### Electron affinity and minimum direct gap across sheets that contain sulfur

Below are 6 sheets that contain sulfur. The electron affinity and minimum direct gap shown for them are optB88-vdW results from SIESTA. The structures were relaxed beforehand. That was done with r2SCAN+D3(BJ).

| crystal | form | electron affinity (eV) | minimum direct gap (eV) |
|---|---|---|---|
| Nb2SeS3Br4 | 3 layers | 4.39 | 1.280 |
| WMoS4 | single layer | 4.39 | 1.759 |
| Mo2SeS3 | 2 layers | 4.18 | 1.574 |
| HfSeS | single layer | 5.22 | 0.967 |
| WMoSe3S | 2 layers | 4.29 | 1.480 |
| PtSn2S6 | single layer | 4.93 | 1.944 |

In the table, HfSeS has the largest electron affinity. That value is 5.22 eV. At the other end sits Mo2SeS3, with 4.18 eV. For these crystals, the minimum direct gap and the electron affinity show no clear link. Now split the table. 3 crystals contain molybdenum. Their mean electron affinity is 4.29 eV. The others average 4.85 eV.